# Calculated formation energy and minimum direct gap for crystals that contain magnesium

The formation energy and minimum direct gap of 11 crystals that contain magnesium are tabulated below. I obtained them from calculations with HSE06, carried out in VASP 6.6.1. Mean atomic mass is fixed by the formula, so it is not a result of these calculations.

```
crystal    structure  formation energy (eV/atom)  mean atomic mass (u)  minimum direct gap (eV)
Mg6Se5S         C2/m                     -1.4257                  47.7                      2.9
Mg2HgC3N6       C2/m                     -0.2702                  30.8                      3.0
MgInAgSe3         Cm                     -0.8281                  80.7                      1.2
MgTiO3           R3c                     -3.1218                  24.0                      5.4
YMgNO         P4/mmm                     -2.2133                  35.8                      2.2
Mg5CdO6        P-6m2                     -2.4375                  27.5                      3.3
MgSiO3          Cmcm                     -2.7276                  20.1                      7.1
MgGeAs2        I-42d                     -0.3590                  61.7                      1.5
Ca2MgPN       P4/mmm                     -0.9866                  29.9                      0.3
Mg2AlCuS4      I-42m                     -1.2518                  33.4                      3.5
BaMg2As2       P-3m1                     -1.1122                  67.2                      2.2
```

Minimum direct gap and formation energy broadly move in opposite directions. Most crystals with a larger minimum direct gap have a lower formation energy. One exception is Mg2HgC3N6: its minimum direct gap is larger than that of Ca2MgPN (3.0 eV against 0.3 eV), yet its formation energy is higher (-0.2702 eV/atom against -0.9866 eV/atom). I split the table into the 4 crystals that contain oxygen and the remainder. The mean formation energy is -2.6250 eV/atom in the first group and -0.8905 eV/atom in the second.